# Results for crystals with the wurtzite structure that contain nitrogen: lattice parameter a and density

We calculate the lattice parameter a and density of 7 crystals with the wurtzite structure that contain nitrogen with optB88-vdW, using SIESTA, and collect the results in the table below. The mean atomic mass does not come from the calculations. It follows from the formula.

| crystal | mean atomic mass (u) | a (Å) | density (g/cm³) |
|---|---|---|---|
| InN | 64.41 | 3.5941 | 6.56 |
| GaN | 41.87 | 3.2264 | 5.86 |
| NbN | 53.46 | 3.1853 | 6.67 |
| TaN | 97.48 | 3.1484 | 12.31 |
| AlN | 20.49 | 3.1362 | 3.17 |
| VN | 32.47 | 3.0137 | 4.99 |
| BN | 12.41 | 2.5641 | 3.41 |

The density spans from 3.17 g/cm³ for AlN to 12.31 g/cm³ for TaN. Crystals with a higher mean atomic mass mostly have a higher density as well. InN departs from this tendency. Its mean atomic mass is higher than that of NbN (64.41 u against 53.46 u), but its density is lower (6.56 g/cm³ against 6.67 g/cm³). To obtain the density in g/cm³, the protocol divides the mean atomic mass in u by the volume per atom in Å³ and multiplies by 1.6605. The density rises steadily through the series VN 4.99 g/cm³, NbN 6.67 g/cm³, TaN 12.31 g/cm³, in which one element descends its group.